**Density, lattice parameter c and volume per atom of crystals of space group Pnnm**

The table below collects the density, lattice parameter c and volume per atom for 8 crystals of space group Pnnm, computed with rev-vdW-DF2 in VASP. One column doesn't come from the calculations at all. The mean atomic mass follows directly from each formula.

```
crystal  density (g/cm³)   c (Å)  volume per atom (Å³)  mean atomic mass (u)
CuCl2               3.29  3.2830                22.590                  44.8
MnS2                4.75  3.2216                13.886                  39.7
FeS2                4.94  3.3733                13.448                  40.0
MnO2                5.23  2.8551                 9.208                  29.0
FeSe2               7.18  3.5787                16.482                  71.3
CoTe2               8.02  3.8927                21.676                 104.7
FeTe2               8.17  3.8680                21.083                 103.7
WTeSe               9.35  3.4174                23.101                 130.1
```

Most of the time, the crystal with the larger volume per atom is also the one with the higher mean atomic mass. Not every pair fits. With 22.590 Å³, CuCl2 has a larger volume per atom than FeTe2 (21.083 Å³), and still its mean atomic mass of 44.8 u is lower than that of FeTe2, 103.7 u. Here's one grouping: 3 crystals that contain tellurium, with a mean volume per atom of 21.953 Å³, and the others, with a mean of 15.123 Å³. Here is a group trend. Moving one element down its column of the periodic table, the volume per atom grows each time: FeS2 13.448 Å³, FeSe2 16.482 Å³, FeTe2 21.083 Å³. Nothing in the table has a volume per atom above that of WTeSe, 23.101 Å³, or below that of MnO2, 9.208 Å³.